For 12 point defects in crystals that contain aluminium, the change in volume per atom and distance to the site's neighbours given here were obtained from calculations with PET-MAD-S 1.6, performed in UPET 0.3.1.

```json
[
  {"crystal": "Al2Cu", "crystal structure": "I4/mcm", "defect": "25% Li", "change in volume (%)": 0.78, "mean distance to neighbours (Å)": 2.94},
  {"crystal": "Al3Ga3As4P2", "crystal structure": "P3m1", "defect": "16.7% Si", "change in volume (%)": -0.08, "mean distance to neighbours (Å)": 2.38},
  {"crystal": "AlGa3Sb4", "crystal structure": "R3m", "defect": "16.7% Si", "change in volume (%)": 0.01, "mean distance to neighbours (Å)": 2.63},
  {"crystal": "AlCuSe2", "crystal structure": "I-42d", "defect": "Zn-doped, cell of 40 atoms", "change in volume (%)": 0.50, "mean distance to neighbours (Å)": 2.46},
  {"crystal": "Al5Cu3", "crystal structure": "Pmm2", "defect": "10% Ga", "change in volume (%)": 0.19, "mean distance to neighbours (Å)": 2.72},
  {"crystal": "AlGa7As8", "crystal structure": "Cm", "defect": "6.25% Ge", "change in volume (%)": 0.06, "mean distance to neighbours (Å)": 2.40},
  {"crystal": "Al4CoRu", "crystal structure": "R-3m", "defect": "25% Ge", "change in volume (%)": -0.14, "mean distance to neighbours (Å)": 2.43},
  {"crystal": "ZrAlNi", "crystal structure": "P-62m", "defect": "11.1% Ga", "change in volume (%)": -0.19, "mean distance to neighbours (Å)": 2.83},
  {"crystal": "Sc3AlN4", "crystal structure": "Cmmm", "defect": "C-doped, cell of 32 atoms", "change in volume (%)": 0.72, "mean distance to neighbours (Å)": 2.19},
  {"crystal": "AlRu", "crystal structure": "P4/mmm", "defect": "12.5% Ga, +3% biaxial strain in the (001) plane", "change in volume (%)": 0.04, "mean distance to neighbours (Å)": 2.78},
  {"crystal": "Al6Cu2Ru", "crystal structure": "Cmmm", "defect": "4.17% Pb", "change in volume (%)": 1.86, "mean distance to neighbours (Å)": 2.64},
  {"crystal": "AlGa5N6", "crystal structure": "P3m1", "defect": "16.7% O", "change in volume (%)": 1.70, "mean distance to neighbours (Å)": 2.01}
]
```

- The values of the change in volume per atom span the interval between -0.19 %, found for ZrAlNi with 11.1% Ga, and 1.86 %, found for Al6Cu2Ru with 4.17% Pb.
- The values given here reveal no systematic dependence of the change in volume per atom on the distance to the site's neighbours.
- With distances to the site's neighbours of 2.63 Å and 2.64 Å, AlGa3Sb4 with 16.7% Si and Al6Cu2Ru with 4.17% Pb are nearly alike in this respect. Their changes in volume per atom, however, are 0.01 % and 1.86 % respectively.